## Computed work function and density of states near the Fermi level, films with (001) faces that contain lanthanum

For 13 films with (001) faces that contain lanthanum I calculated the work function and density of states near the Fermi level with PBEsol, using VASP 6.6.1. The results are in the table.

| crystal | crystal structure | film | work function (eV) | DOS within 0.2 eV of the Fermi level (states/eV per atom) |
|---|---|---|---|---|
| Th3La2N5(001) | – | 13 Å, La at the surface | 1.82 | 0.314 |
| LaS(001) | rock salt | 11.6 Å | 2.21 | 0.548 |
| LaTiO3(001) | Pnma | 8.3 Å | 2.69 | 0.481 |
| La(001) | fcc | 10.2 Å | 2.80 | 1.991 |
| La2C3I(001) | – | 13 Å, I at the surface | 2.86 | 0.315 |
| LaGa2(001) | Imma | 4.2 Å | 2.97 | 1.072 |
| SrLa3Si4(001) | – | 12 Å, Sr at the surface | 3.06 | 0.829 |
| LaSi(001) | Pnma | 12.0 Å | 3.20 | 0.940 |
| LaNiSi2(001) | Cmcm | 4.1 Å | 3.71 | 0.835 |
| LaYSb2(001) | – | 12 Å, La at the surface | 3.79 | 0.163 |
| La3ZrSi4(001) | – | 12 Å, Zr at the surface | 3.87 | 1.021 |
| LaC2(001) | I4/mmm | 16.3 Å | 4.20 | 0.368 |
| La2BC3(001) | – | 13 Å, B at the surface | 5.75 | 0.466 |

La(001) has the highest density of states near the Fermi level in the table, 1.991 states/eV per atom, and LaYSb2(001) has the lowest density of states near the Fermi level, 0.163 states/eV per atom. In this set, knowing the density of states near the Fermi level of a crystal tells me little about its work function. The 3 crystals that contain carbon have a mean density of states near the Fermi level of 0.383 states/eV per atom, the others one of 0.819 states/eV per atom.